Crystals of space group R-3m and their volume per atom and density

This table covers 18 crystals of space group R-3m. It gives their volume per atom and density, calculated with r2SCAN. The program was the unnamed code. The mass column needs no calculation. The formula fixes it.

| crystal | volume per atom (Å³) | mean atomic mass (u) | density (g/cm³) |
|---|---|---|---|
| Be | 7.9 | 9.0 | 1.90 |
| B6As | 9.2 | 20.0 | 3.60 |
| Cl | 30.8 | 35.5 | 1.91 |
| K | 80.1 | 39.1 | 0.81 |
| Ti | 17.4 | 47.9 | 4.57 |
| Na2IF | 22.2 | 48.0 | 3.59 |
| InP3 | 20.4 | 51.9 | 4.22 |
| KAgCl2 | 25.4 | 54.5 | 3.56 |
| Mn | 11.1 | 54.9 | 8.22 |
| GaAlAs2 | 18.7 | 61.6 | 5.49 |
| Cu | 11.5 | 63.5 | 9.18 |
| Ga | 19.0 | 69.7 | 6.09 |
| LuGaP2 | 19.1 | 76.7 | 6.67 |
| As2Te | 24.1 | 92.5 | 6.38 |
| Ru | 13.9 | 101.1 | 12.06 |
| Lu2AsP | 21.9 | 114.0 | 8.63 |
| CuAu | 14.8 | 130.3 | 14.61 |
| LuAgTe2 | 28.4 | 134.5 | 7.87 |

As a rule, the density is higher where the mean atomic mass is higher. The rule is not strict. Not every pair fits. For KAgCl2 the mean atomic mass is 54.5 u and the density is 3.56 g/cm³. For Ti they are 47.9 u and 4.57 g/cm³. The density of KAgCl2 is lower, although its mean atomic mass is higher. Why is KAgCl2 less dense than Ti despite its heavier atoms? The volume per atom of KAgCl2 is 25.4 Å³. For Ti it is 17.4 Å³. Density equals mean atomic mass divided by volume per atom, and the volume difference outweighs the mass difference. Ga and Mn form a further exception. With 69.7 u, Ga has a higher mean atomic mass than Mn with 54.9 u. But the density of Ga is lower: 6.09 g/cm³ for Ga, 8.22 g/cm³ for Mn. The atoms of Ga are heavier on average, yet Ga is less dense than Mn. The reason is volume. The volume per atom is 19.0 Å³ for Ga and 11.1 Å³ for Mn. Density is mean atomic mass over volume per atom, so the larger volume decides it. The density is highest for CuAu, 14.61 g/cm³, and lowest for K, 0.81 g/cm³.